## Maximum atomic spin moment and volume per atom for a set of crystals of space group Imm2

Values of maximum atomic spin moment and volume per atom were computed with PBE+U in VASP 6.6.1 for 9 crystals of space group Imm2. They are listed below. The mean atomic mass given in the table is obtained from the formula, not from the calculations.

```
crystal       max. spin moment of an atom (μB)  volume per atom (Å³)  mean atomic mass (u)
BaLu2V2O7                                  1.8                 12.79                 58.43
SrCdNi4O8                                  2.0                 13.27                 40.20
Mn2Sn4Sb2O13                               3.3                 13.29                 49.34
CsTiFeO4                                   4.2                 20.59                 42.95
Ta2VFeO8                                   4.3                 11.49                 49.72
LiMn3Ni2O8                                 4.4                 10.59                 29.80
TiMnFe4O8                                  4.5                 11.53                 32.44
MgV4MnO8                                   4.5                 11.36                 29.36
EuHgGe                                     6.8                 25.82                141.73
```

The mean atomic mass and the volume per atom tend to increase together: crystals with a higher mean atomic mass mostly have a larger volume per atom. The trend is broken by BaLu2V2O7 and CsTiFeO4. With 58.43 u, BaLu2V2O7 has a higher mean atomic mass than CsTiFeO4 with 42.95 u, but the volume per atom of BaLu2V2O7 (12.79 Å³) is smaller than that of CsTiFeO4 (20.59 Å³). For the 4 crystals that contain manganese, the mean volume per atom is 11.69 Å³. The rest have a mean of 16.79 Å³.

Not all of these crystals are necessarily possible to make, and this is not shown by calculations of this kind. Some exist only on paper.